Here are the distance to the site's neighbours and change in volume per atom I got for 13 point defects in crystals that contain antimony. All values were calculated in UPET 0.3.1 with PET-OMat-S+D3(BJ).

| crystal | crystal structure | defect | mean distance to neighbours (Å) | change in volume (%) |
|---|---|---|---|---|
| Al2In2Sb3As | Pm | Ge-doped, cell of 32 atoms | 2.55 | 0.1 |
| NaMgSb | P4/nmm | Sc-doped, cell of 24 atoms | 3.23 | 0.9 |
| SbSeI | Pnma | 25% Te | 2.97 | -2.5 |
| Sb4Te3Se3 | Pm | Ge-doped, cell of 40 atoms | 2.93 | -0.8 |
| GaInSbP | P3m1 | As-doped, cell of 32 atoms | 2.59 | 0.8 |
| Al4SbAs3 | Cm | Si-doped, +1.2% biaxial strain in the (10-10) plane, cell of 32 atoms | 2.51 | 0.0 |
| Ga2In4Sb3P3 | P3m1 | 25% Ti | 2.46 | -0.2 |
| Cs2AgSbCl6 | Fm-3m | S-doped, cell of 30 atoms | 2.44 | -1.1 |
| AlGa5Sb6 | C222 | 8.33% Si | 2.42 | -2.5 |
| BiSb3Te3Se3 | R3m | P-doped, cell of 30 atoms | 2.69 | -1.9 |
| SbI3 | R-3 | 12.5% Zn | 2.86 | -1.7 |
| B2SbAs | R3m | Sn-doped, cell of 28 atoms | 2.23 | 0.1 |
| BiSbTe2Se | R3m | 25% As | 2.98 | -0.8 |

The distance to the site's neighbours did not follow the change in volume per atom in any clear way here. Taking only the 3 crystals that contain arsenic, I got a mean distance to the site's neighbours of 2.43 Å. The others gave a mean of 2.76 Å.